## Crystals of space group P-6m2: volume per atom, elastic constant C12 and elastic constant C13

The table lists the volume per atom, elastic constant C12 and elastic constant C13 of 20 crystals of space group P-6m2. All values were calculated with PET-OMat-S in UPET.

```
crystal,volume per atom (Å³),C12 (GPa),C13 (GPa)
W3MoN4,10.3,209,265.82
TaNb3N4,10.9,233,197.16
Ta3WN4,10.8,192,185.28
Al3Ru3W2,14.7,147,175.06
RhRu9,13.8,171,157.66
Nb3CN2,11.3,167,148.90
CoNiRu2,12.4,157,142.92
TaVN2,9.8,161,139.62
Co2Pt2SiGe,13.5,320,112.05
FeCo2Pd,12.3,136,105.40
DyFePd4,17.7,98,94.07
Lu2NiSi3,17.5,102,66.31
Al6CoRh,14.9,139,50.44
In2CoNiCu2,14.6,152,47.82
ScAl3C3,13.6,127,39.95
ScIn3C3,18.3,90,39.36
ScGa3C3,14.3,103,38.11
LiLa2ZnIn2,26.6,29,35.83
Ca3SeS2,24.6,33,26.63
In2CuAg,19.8,88,24.70
```

There is a tendency for elastic constant C13 and elastic constant C12 to move in the same direction. Crystals with a higher elastic constant C13 mostly show a higher elastic constant C12. The trend does not hold for Al3Ru3W2 and Co2Pt2SiGe. Al3Ru3W2 has a higher elastic constant C13 than Co2Pt2SiGe (175.06 GPa and 112.05 GPa). Its elastic constant C12 of 147 GPa is still lower than the 320 GPa of Co2Pt2SiGe. The 3 crystals that contain tungsten have a mean elastic constant C13 of 208.72 GPa. For the others, the mean is 86.29 GPa. For ScAl3C3 39.95 GPa, ScGa3C3 38.11 GPa, ScIn3C3 39.36 GPa, the elastic constant C13 is not monotonic. The only change along the series is one element descending its group.